**Results on density and volume per atom for crystals of space group R-3m**

Calculations with MACE at the MACE-MPA-0 level have now been completed for 12 crystals of space group R-3m, and the table gives their density and volume per atom. Only the mean atomic mass does not come from the calculations, since it follows directly from the formula.

| crystal | density (g/cm³) | mean atomic mass (u) | volume per atom (Å³) |
|---|---|---|---|
| La2AgAu4Pb | 11.88 | 173 | 24.1 |
| CuIr | 15.87 | 128 | 13.4 |
| HfTi6C7 | 6.19 | 39 | 10.5 |
| Mn4C3O | 6.00 | 34 | 9.4 |
| Li2FeIrO4 | 6.77 | 41 | 10.0 |
| LaIr3 | 15.68 | 179 | 18.9 |
| CrAl2FeCo4 | 7.09 | 50 | 11.6 |
| CoPtO2 | 10.92 | 72 | 10.9 |
| TiTa2Nb2C5 | 9.83 | 66 | 11.1 |
| NiCu2Pt | 12.26 | 95 | 12.9 |
| PdPt3 | 18.41 | 173 | 15.6 |
| BaGeF6 | 4.59 | 40 | 14.6 |

For volume per atom, the range runs from 9.4 Å³ for Mn4C3O up to 24.1 Å³ for La2AgAu4Pb. With some exceptions, the crystals whose volume per atom is larger also show a higher mean atomic mass. The trend does not hold for BaGeF6 and CoPtO2. Although BaGeF6 has the larger volume per atom (14.6 Å³ against 10.9 Å³), its mean atomic mass is lower: 40 u against 72 u.